### Table of density and volume per atom for elemental crystals

For 7 elemental crystals, the table lists density and volume per atom as calculated at the PW91 level in VASP.

| crystal | structure | density (g/cm³) | volume per atom (Å³) |
|---|---|---|---|
| Ca | bcc | 1.59 | 41.9 |
| Mg | hcp | 1.76 | 22.9 |
| Si | P6/mmm | 3.07 | 15.2 |
| Te | R-3m | 6.43 | 33.0 |
| Hf | hcp | 13.24 | 22.4 |
| W | bcc | 18.79 | 16.2 |
| Os | hcp | 21.91 | 14.4 |

At the top end of density is Os with 21.91 g/cm³. At the bottom end is Ca with 1.59 g/cm³. On the whole, the volume per atom falls as the density rises, though not for every pair. Hf goes against this. Its density is higher than that of Si (13.24 g/cm³ against 3.07 g/cm³), yet its volume per atom is larger (22.4 Å³ against 15.2 Å³). Density depends only on the mean atomic mass and the volume per atom. Hf has the larger volume per atom, but its atoms average 178.49 u against 28.09 u for Si, and that is enough to make Hf the denser crystal.